The table lists the change in volume per atom, substitution energy and density of states near the Fermi level of 14 point defects in crystals that contain tantalum. All values were calculated with PBEsol in VASP 6.6.1.

```json
[
  {"crystal": "TaNbAlCo", "crystal structure": "F-43m", "defect": "W-doped, cell of 32 atoms", "change in volume (%)": -0.35, "substitution energy (eV)": -0.08, "DOS within 0.4 eV of the Fermi level (states/eV per atom)": 1.208},
  {"crystal": "TaCo3", "crystal structure": "Cu3Au type", "defect": "Nb-doped, cell of 32 atoms", "change in volume (%)": -0.04, "substitution energy (eV)": 0.25, "DOS within 0.4 eV of the Fermi level (states/eV per atom)": 1.076},
  {"crystal": "TaCo2Ru", "crystal structure": "P4/mmm", "defect": "Ni-doped, cell of 32 atoms", "change in volume (%)": -0.80, "substitution energy (eV)": -0.27, "DOS within 0.4 eV of the Fermi level (states/eV per atom)": 1.043},
  {"crystal": "Ta6Ni16Si7", "crystal structure": "Fm-3m", "defect": "Ge-doped, cell of 29 atoms", "change in volume (%)": 0.75, "substitution energy (eV)": 1.15, "DOS within 0.4 eV of the Fermi level (states/eV per atom)": 0.644},
  {"crystal": "TaWMo2", "crystal structure": "Heusler", "defect": "Ag-doped, cell of 32 atoms", "change in volume (%)": 0.29, "substitution energy (eV)": 2.19, "DOS within 0.4 eV of the Fermi level (states/eV per atom)": 0.548},
  {"crystal": "Ta2N", "crystal structure": "CdI2 type", "defect": "Se-doped, cell of 27 atoms", "change in volume (%)": 4.60, "substitution energy (eV)": 5.68, "DOS within 0.4 eV of the Fermi level (states/eV per atom)": 0.447},
  {"crystal": "TaNbSi2", "crystal structure": "Pmm2", "defect": "W-doped, cell of 32 atoms", "change in volume (%)": -0.35, "substitution energy (eV)": 0.62, "DOS within 0.4 eV of the Fermi level (states/eV per atom)": 0.415},
  {"crystal": "ZrTaN2", "crystal structure": "P-6m2", "defect": "V-doped, cell of 36 atoms", "change in volume (%)": -1.43, "substitution energy (eV)": 1.44, "DOS within 0.4 eV of the Fermi level (states/eV per atom)": 0.349},
  {"crystal": "TaNb2CN2", "crystal structure": "P-6m2", "defect": "Mo-doped, cell of 24 atoms", "change in volume (%)": -0.78, "substitution energy (eV)": 0.40, "DOS within 0.4 eV of the Fermi level (states/eV per atom)": 0.338},
  {"crystal": "TaNb2C3", "crystal structure": "P2/m", "defect": "Bi-doped, cell of 24 atoms", "change in volume (%)": 3.80, "substitution energy (eV)": 7.40, "DOS within 0.4 eV of the Fermi level (states/eV per atom)": 0.325},
  {"crystal": "TiTa2C3", "crystal structure": "P-3m1", "defect": "Ge-doped, cell of 24 atoms", "change in volume (%)": 5.01, "substitution energy (eV)": 4.24, "DOS within 0.4 eV of the Fermi level (states/eV per atom)": 0.309},
  {"crystal": "ZrTa4C5", "crystal structure": "I4/m", "defect": "N-doped, cell of 30 atoms", "change in volume (%)": -0.25, "substitution energy (eV)": -1.45, "DOS within 0.4 eV of the Fermi level (states/eV per atom)": 0.293},
  {"crystal": "HfTa2C3", "crystal structure": "P-3m1", "defect": "B-doped, cell of 24 atoms", "change in volume (%)": 0.76, "substitution energy (eV)": 0.50, "DOS within 0.4 eV of the Fermi level (states/eV per atom)": 0.274},
  {"crystal": "Ta2NbN3", "crystal structure": "P-62m", "defect": "Sb-doped, cell of 36 atoms", "change in volume (%)": 2.22, "substitution energy (eV)": 6.65, "DOS within 0.4 eV of the Fermi level (states/eV per atom)": 0.145}
]
```

- Bi-doped TaNb2C3 has the highest substitution energy in the table, at 7.40 eV. N-doped ZrTa4C5 has the lowest, at -1.45 eV.
- Crystals with a higher substitution energy mostly have a larger change in volume per atom as well.
- V-doped ZrTaN2 and Nb-doped TaCo3 go against this tendency. The substitution energy of V-doped ZrTaN2 is higher, at 1.44 eV against 0.25 eV. Yet its change in volume per atom is smaller, at -1.43 % against -0.04 %.
- 3 crystals in the table contain cobalt. Their mean substitution energy is -0.03 eV. The mean for the other crystals is 2.62 eV.

The defect energies are for neutral defects. The atoms involved are exchanged with the pure elements.